## Results for crystals of space group Pnma: density and volume per atom

I ran LDA calculations in Quantum ESPRESSO for 9 crystals of space group Pnma, and the table gives their density and volume per atom. Unlike the other columns, the mean atomic mass follows from the formula alone and needs no calculation.

| crystal | density (g/cm³) | mean atomic mass (u) | volume per atom (Å³) |
|---|---|---|---|
| PbI2 | 7.27 | 153.7 | 35.10 |
| PbBr2 | 7.21 | 122.3 | 28.17 |
| LaGe | 6.95 | 105.8 | 25.27 |
| PbCl2 | 6.37 | 92.7 | 24.15 |
| TiO2 | 2.74 | 26.6 | 16.13 |
| TiPdSi | 7.15 | 60.8 | 14.12 |
| KNO3 | 2.43 | 20.2 | 13.81 |
| ScCoSi | 5.32 | 44.0 | 13.72 |
| TiCoSi | 6.07 | 45.0 | 12.30 |

Of the crystals in the table, PbI2 has the largest volume per atom, at 35.10 Å³, and TiCoSi has the smallest volume per atom, at 12.30 Å³. Where the volume per atom is larger, the mean atomic mass is mostly higher too. TiO2 does not follow this: its volume per atom is larger than that of TiCoSi (16.13 Å³ against 12.30 Å³), yet its mean atomic mass is lower (26.6 u against 45.0 u). Along PbCl2 24.15 Å³, PbBr2 28.17 Å³, PbI2 35.10 Å³, where one element moves down its group, the volume per atom rises step by step. I split the table into the 3 crystals that contain lead and the others. The mean volume per atom is 29.14 Å³ in the first group and 15.89 Å³ in the second.